Volume per atom, formation energy and density of states near the Fermi level of crystals of four elements

The table below collects the volume per atom, formation energy and density of states near the Fermi level for 11 crystals of four elements, computed with PBE+D3(BJ) in the unnamed plane-wave code.

```
crystal      structure  volume per atom (Å³)  formation energy (eV/atom)  DOS within 0.2 eV of the Fermi level (states/eV per atom)
Ta2PdSe3S3          Cm                  20.0                      -0.830                                                       0.15
Ga2Cu2TeSe3        R3m                  22.5                      -0.103                                                       0.46
Na2Ga2TeSe3        R3m                  26.6                      -0.137                                                       0.91
Ti2AlPd3I2       I-4m2                  20.7                      -0.562                                                       0.87
Sn2TeSe2S         P3m1                  25.9                      -0.175                                                       0.47
ScTaAs2Cl2        P2/m                  20.4                      -0.775                                                       0.40
Ti2VSe2S4         P3m1                  18.3                      -1.163                                                       0.33
TaWTe2S2         P-6m2                  21.2                      -0.621                                                       0.61
TaSnTe2S2        P-6m2                  23.3                      -0.556                                                       0.57
YVTe2Se2         P-6m2                  25.3                      -0.712                                                       0.71
TaNbTe2S2        P-6m2                  21.6                      -0.771                                                       1.09
```

If we look down the volume per atom column, Na2Ga2TeSe3 has the largest volume per atom, 26.6 Å³, while Ti2VSe2S4 has the smallest volume per atom, 18.3 Å³. Most of the time, the crystal with the higher formation energy is also the one with the larger volume per atom. One exception is Ga2Cu2TeSe3 against Sn2TeSe2S: Ga2Cu2TeSe3 has the higher formation energy (-0.103 eV/atom against -0.175 eV/atom), yet its volume per atom is smaller, 22.5 Å³ against 25.9 Å³.